Density, minimum direct gap and formation energy of crystals of space group Fmmm

Here we have calculated the density, minimum direct gap and formation energy for 7 crystals of space group Fmmm, using r2SCAN as the method and VASP 6.6.1 as the program, and collected the results in a table.

| crystal | density (g/cm³) | minimum direct gap (eV) | formation energy (eV/atom) |
|---|---|---|---|
| Rb2Pt3S4 | 6.4 | 1.74 | -0.864 |
| GaInTeS | 5.1 | 0.36 | -0.325 |
| In2TeSe | 5.8 | 0.20 | -0.461 |
| Rb2Ni3S4 | 3.9 | 1.18 | -0.889 |
| HfSiO4 | 3.2 | 4.83 | -3.244 |
| SiGeO4 | 2.4 | 4.86 | -2.341 |
| Cs2PdPt2Se4 | 6.7 | 1.00 | -0.856 |

Reading down the column, we find that the formation energy is highest for GaInTeS, at -0.325 eV/atom, and lowest for HfSiO4, at -3.244 eV/atom. In most cases, the crystal with the larger minimum direct gap of a pair is also the one whose formation energy is lower, so one property tends to fall as the other rises. The comparison of Rb2Pt3S4 with Rb2Ni3S4 goes against the trend. Although Rb2Pt3S4 has the larger minimum direct gap of the two, 1.74 eV rather than 1.18 eV, its formation energy is higher: -0.864 eV/atom against -0.889 eV/atom. The mean formation energy is -0.693 eV/atom for the 3 crystals that contain sulfur and -1.726 eV/atom for the crystals that remain.